Calculated bulk modulus, elastic constant C44 and maximum zone-centre phonon frequency without LO shift for crystals of three elements

This table covers 12 crystals of three elements. For each crystal it gives bulk modulus, elastic constant C44 and maximum zone-centre phonon frequency without LO shift. The values come from PET-OMAD-S calculations run in UPET.

```
crystal       structure  bulk modulus (GPa)  C44 (GPa)  max. phonon at Γ, no LO shift (cm⁻¹)
ZrHfN2             R-3m              252.81        192                                 558.6
Al4AsP3           P-43m               78.48         53                                 419.8
Si2Ge3C            P3m1               90.79         48                                 626.4
Sn3TeSe2          P-3m1               46.32         43                                 144.5
Cu6RhIr           P-6m2              191.13         41                                 263.9
CaAuBi     half-Heusler               54.45         32                                 182.1
AlSn2N         P6_3/mmc               65.68         20                                 199.6
GaIn5Bi6          P-4m2               41.43         20                                 117.9
LiLa2Rh2         P4/mbm               68.32         19                                 293.6
Ge5Sn2Pb3           R3m               43.59         14                                 208.9
Sc2CdSe4            I-4               22.25         10                                 286.2
BaTaTe3        P6_3/mmc               43.37          8                                 170.2
```

In this table, a higher elastic constant C44 tends to go with a higher bulk modulus. The tendency has exceptions. The tendency does not hold for every pair. For Sn3TeSe2, the elastic constant C44 is higher than for LiLa2Rh2 (43 GPa and 19 GPa), but the bulk modulus is lower (46.32 GPa and 68.32 GPa).